The values in the table are computed ones: the maximum gap near the Fermi level, change in volume per atom and distance to the site's neighbours of 9 point defects in crystals that contain oxygen, from r2SCAN+rVV10 runs in VASP 6.6.1.

| crystal | crystal structure | defect | max. gap near the Fermi level (eV) | change in volume (%) | mean distance to neighbours (Å) |
|---|---|---|---|---|---|
| PbO | P4/nmm | Ge-doped, cell of 32 atoms | 1.3 | -2.1 | 2.0412 |
| MoO3 | Pnma | 12.5% Mn | 0.6 | -1.5 | 1.7457 |
| MgZnO2 | Cm | 25% La, −2% biaxial strain in the (10-10) plane | 1.7 | 8.7 | 2.2460 |
| MgBi2O6 | P4_2/mnm | 25% As | 1.1 | -6.9 | 1.8580 |
| Sc2Ti2O7 | C2/m | 25% Pb | 1.8 | 3.4 | 2.3024 |
| CuSiO3 | Pmma | Ag-doped, cell of 40 atoms | 1.4 | 1.8 | 2.0698 |
| CdH2O2 | P-3m1 | Ca-doped, cell of 45 atoms | 2.4 | 0.9 | 2.3308 |
| SrZrO3 | Pnma | 25% Na | 4.3 | -0.7 | 2.7829 |
| Mg3Zn5O8 | Pm | F-doped, cell of 32 atoms | 1.9 | 2.0 | 2.1603 |

Crystals with a larger distance to the site's neighbours tend to have a larger maximum gap near the Fermi level as well, though this is not a strict rule. An example that breaks the trend is MgZnO2 with 25% La, which has a larger distance to the site's neighbours than F-doped Mg3Zn5O8 (2.2460 Å and 2.1603 Å) but a maximum gap near the Fermi level that is smaller (1.7 eV and 1.9 eV). The largest maximum gap near the Fermi level belongs to SrZrO3 with 25% Na (4.3 eV), the smallest maximum gap near the Fermi level to MoO3 with 12.5% Mn (0.6 eV).